Calculated formation energy, density of states near the Fermi level, net spin moment per atom and degree of spin polarisation near the Fermi level of crystals that contain manganese

The formation energy, density of states near the Fermi level, net spin moment per atom and degree of spin polarisation near the Fermi level in this table belong to 19 crystals that contain manganese and result from calculations with PBEsol in VASP.

| crystal | structure | formation energy (eV/atom) | DOS within 0.2 eV of the Fermi level (states/eV per atom) | net moment per atom (μB) | degree of spin polarisation (%) |
|---|---|---|---|---|---|
| MnFe | CsCl type | 0.08 | 1.14 | 1.5 | 50.54 |
| Mn4Fe5Pt | P4/mmm | 0.07 | 1.26 | 1.5 | 23.03 |
| MnCo2Ni4Ru | P-4m2 | 0.06 | 1.26 | 1.0 | 4.33 |
| Mn5Co4Pd | P4/mmm | 0.02 | 0.77 | 2.1 | 67.49 |
| NbMnSn2 | P2_1 | 0.01 | 0.70 | 0.7 | 3.48 |
| Mn3Ni2Pt3 | P4mm | -0.03 | 1.09 | 1.4 | 2.96 |
| MnFeCoNi5 | Pmmm | -0.06 | 0.81 | 1.3 | 16.11 |
| Mn2FeGe | Ama2 | -0.12 | 0.79 | 1.2 | 9.04 |
| MnGa2Fe | P4/mmm | -0.13 | 0.86 | 1.0 | 65.77 |
| MnGa2Co | P4/mmm | -0.24 | 0.45 | 0.6 | 16.49 |
| Ti3Mn3InP | Amm2 | -0.28 | 0.72 | 0.1 | 17.15 |
| ZrMnGa2 | Cmmm | -0.32 | 0.61 | 0.6 | 1.99 |
| MnPtSiGe | P2_1 | -0.35 | 0.37 | 0.3 | 14.07 |
| MnBeN2 | P6_3/mmc | -0.48 | 0.37 | 0.3 | 97.58 |
| MnFe3B4 | Pm | -0.48 | 0.62 | 0.7 | 68.93 |
| Ti2MnAl2FePd2 | P-4m2 | -0.56 | 0.43 | 0.1 | 26.03 |
| Mn2FeAuO6 | R3 | -1.22 | 0.36 | 0.1 | 99.89 |
| MnSbO3 | R3m | -1.48 | 0.14 | 0.8 | 99.87 |
| SrMn2PbO6 | Fm-3m | -1.92 | 0.21 | 0.6 | 96.72 |

The formation energy ranges from -1.92 eV/atom for SrMn2PbO6 up to 0.08 eV/atom for MnFe. As the formation energy rises, the density of states near the Fermi level tends to rise too. NbMnSn2 and MnGa2Fe go against the tendency. The formation energy of NbMnSn2 is higher (0.01 eV/atom, compared with -0.13 eV/atom), and still its density of states near the Fermi level is lower: 0.70 states/eV per atom compared with 0.86 states/eV per atom. The mean formation energy is -1.54 eV/atom for the 3 crystals that contain oxygen and -0.18 eV/atom for the rest.